### Calculated density, volume per atom and effective electron mass of crystals of four elements

The table below lists the density, volume per atom and effective electron mass of 15 crystals of four elements, which I calculated with PBE in GPAW.

| crystal | structure | density (g/cm³) | volume per atom (Å³) | electron mass (mₑ) |
|---|---|---|---|---|
| RbKCa2F6 | Fm-3m | 2.9 | 18.200 | 0.543 |
| MgZnAl4O8 | F-43m | 3.9 | 9.802 | 0.355 |
| SrCaSn2O6 | Fm-3m | 5.6 | 13.569 | 0.197 |
| MgPb2SeS2 | P3m1 | 6.5 | 24.905 | 0.273 |
| SrLuCuS3 | Cmcm | 5.5 | 21.418 | 0.606 |
| Sr2ZnMoO6 | Fm-3m | 5.6 | 12.833 | 1.592 |
| InTl2SbS4 | P-42m | 5.4 | 29.979 | 0.398 |
| In2CuSe3Br | P1 | 4.9 | 29.443 | 0.164 |
| SiGe2SnO8 | C2/m | 5.8 | 9.958 | 0.229 |
| In2CdTe2Se2 | C2 | 5.3 | 33.584 | 0.105 |
| NaSc2NbO6 | P4mm | 3.8 | 13.218 | 0.430 |
| Si4GePbN8 | I-4 | 5.3 | 11.264 | 0.360 |
| CsRbCd2F6 | Fm-3m | 5.0 | 18.446 | 0.421 |
| Ba2CaTi3O9 | Amm2 | 5.2 | 12.925 | 0.822 |
| BaTaSbO6 | F-43m | 6.9 | 14.314 | 0.362 |

Of the crystals in the table, BaTaSbO6 has the highest density (6.9 g/cm³) and RbKCa2F6 the lowest (2.9 g/cm³). I could not identify a clear trend linking the densities to the effective electron masses in this set.